## Defect formation energy and gap between filled and empty levels of point defects in crystals that contain sulfur

This table lists the defect formation energy and gap between filled and empty levels of 14 point defects in crystals that contain sulfur, calculated with rVV10 in VASP.

| crystal | crystal structure | defect | defect formation energy (eV) | gap between filled and empty levels (eV) |
|---|---|---|---|---|
| MoTeS | Cm | S vacancy (site 3 of 3), cell of 26 atoms | 3.3 | 0.413 |
| Mo2TeS3 | P3m1 | S vacancy (site 1 of 3), cell of 23 atoms | 3.2 | 0.000 |
| NiPS3 | C2/m | S-on-Ni antisite, cell of 30 atoms | 2.7 | 0.128 |
| Ge4TeSeS2 | Pm | S vacancy (site 1 of 2), cell of 31 atoms | 2.4 | 0.376 |
| Pt3SnSe4S4 | P2/m | S vacancy (site 2 of 2), cell of 23 atoms | 1.9 | 0.048 |
| GeSb2Te2S2 | R3m | S vacancy (6-fold site), cell of 27 atoms | 1.8 | 0.000 |
| W4MoS10 | Cm | H interstitial, cell of 31 atoms | 1.8 | 0.000 |
| P2S7 | P-1 | P vacancy (site 1 of 2), cell of 35 atoms | 1.8 | 0.452 |
| Ge4SnTe4S | Cm | Ge vacancy (site 2 of 4), cell of 29 atoms | 1.1 | 0.000 |
| ZrHf3S8 | P-3m1 | H interstitial, cell of 37 atoms | 0.8 | 0.000 |
| Zr3TiSe3S5 | P3m1 | Ti-on-Zr antisite (site 3 of 3), cell of 36 atoms | 0.8 | 0.240 |
| Li3AlGa2Se3S3 | Cm | Al interstitial, cell of 37 atoms | 0.4 | 0.000 |
| Ge4Te2SeS | Pm | Te-on-Se antisite, cell of 32 atoms | 0.4 | 0.621 |
| Mo2TeSeS2 | P3m1 | S-on-Se antisite, cell of 24 atoms | -0.6 | 0.265 |

The gap between filled and empty levels does not follow the defect formation energy in any evident way within this set. All defects in this set are neutral. Their energies refer to exchange of atoms with the pure elements.